Results on lattice parameter a and formation energy for crystals of the Cu3Au type

The following table gives calculated values for 15 crystals of the Cu3Au type. The lattice parameter a and formation energy were computed with rSCAN, and all runs were performed with VASP.

| crystal | a (Å) | formation energy (eV/atom) |
|---|---|---|
| Zn3Au | 3.902 | -0.121 |
| InNi3 | 3.697 | -0.050 |
| Mg3Bi | 4.585 | -0.109 |
| Ag3Au | 4.103 | -0.058 |
| InFe3 | 3.808 | 0.139 |
| ThSn3 | 4.741 | -0.423 |
| Al3Pb | 4.382 | 0.368 |
| InPt3 | 4.018 | -0.431 |
| Mg3Sn | 4.453 | -0.134 |
| AuSn3 | 4.607 | 0.190 |
| Co3Pd | 3.629 | 0.025 |
| CoPd3 | 3.832 | 0.047 |
| Cu3Au | 3.738 | -0.049 |
| LaPb3 | 4.945 | -0.543 |
| AlPb3 | 4.849 | 0.203 |

The formation energy ranges from -0.543 eV/atom for LaPb3 to 0.368 eV/atom for Al3Pb. A comparison of formation energy and lattice parameter a across the table reveals no clear trend.